The table lists transverse speed of sound, elastic constant C44 and Poisson's ratio for 10 crystals that contain indium. All values were calculated with PET-OMAD-S in UPET 0.3.1.

```
crystal        structure  transverse speed of sound (km/s)  C44 (GPa)  Poisson's ratio
InTlSeS           P4/mmm                              1.42         14           0.3781
InCd2AgSe4         I-42m                              1.62         22           0.3667
InTlCu2Se4           I-4                              1.71         28           0.3518
ZrInCu2          Heusler                              2.32         66           0.3275
ZnInBiTe             R3m                              1.62         15           0.3062
Ba3In2Cl2O5       I4/mmm                              2.32         24           0.3042
LiIn3As2Se2        P-4m2                              1.90         22           0.3030
InP          zinc blende                              2.58         43           0.2863
AlGa2InAs4         I-42m                              2.52         42           0.2777
Ti3InC             Pm-3m                              3.61         66           0.2716
```

The highest transverse speed of sound belongs to Ti3InC. The lowest belongs to InTlSeS. On the whole, the transverse speed of sound drops as the Poisson's ratio rises. The tendency does not hold for InTlCu2Se4 and ZnInBiTe. InTlCu2Se4 has a higher Poisson's ratio (0.3518 vs. 0.3062). Its transverse speed of sound is nonetheless higher (1.71 km/s vs. 1.62 km/s). The 4 crystals that contain selenium have a mean transverse speed of sound of 1.66 km/s. The others average 2.50 km/s.